Table of formation energy, maximum zone-centre phonon frequency without LO shift and volume per atom for crystals of space group R3m that contain phosphorus

The following table contains calculated values: the formation energy, maximum zone-centre phonon frequency without LO shift and volume per atom of 11 crystals of space group R3m that contain phosphorus, obtained with PBEsol in the unnamed code.

```
crystal     formation energy (eV/atom)  max. phonon at Γ, no LO shift (cm⁻¹)  volume per atom (Å³)
GaIn3P4                         −0.233                                357.46                24.063
Ga5Sb3P2                        −0.159                                349.24                25.058
Ga5SbAsP3                       −0.282                                358.78                22.200
Al5SbAsP3                       −0.410                                443.38                22.505
Ga7Sb2As4P                      −0.233                                343.84                23.927
In2B3As2P3                       0.037                                799.95                16.721
B5SbAsP3                        −0.097                                782.08                13.152
Al5Sb3P2                        −0.225                                430.52                25.455
AlIn4Sb2P3                      −0.144                                414.99                27.825
Al2GaIn2P5                      −0.368                                445.68                22.285
GaIn4AsP4                       −0.215                                352.31                24.864
```

The formation energy is highest for In2B3As2P3, at 0.037 eV/atom, and lowest for Al5SbAsP3, at −0.410 eV/atom. For this set, the maximum zone-centre phonon frequency without LO shift and the formation energy appear to be unrelated.

Averaged over the 4 crystals that contain aluminium, the formation energy is −0.287 eV/atom. For the remaining crystals the mean is −0.169 eV/atom. Along B5SbAsP3 −0.097 eV/atom, Al5SbAsP3 −0.410 eV/atom, Ga5SbAsP3 −0.282 eV/atom, where one element descends its group, the formation energy does not move steadily up or down.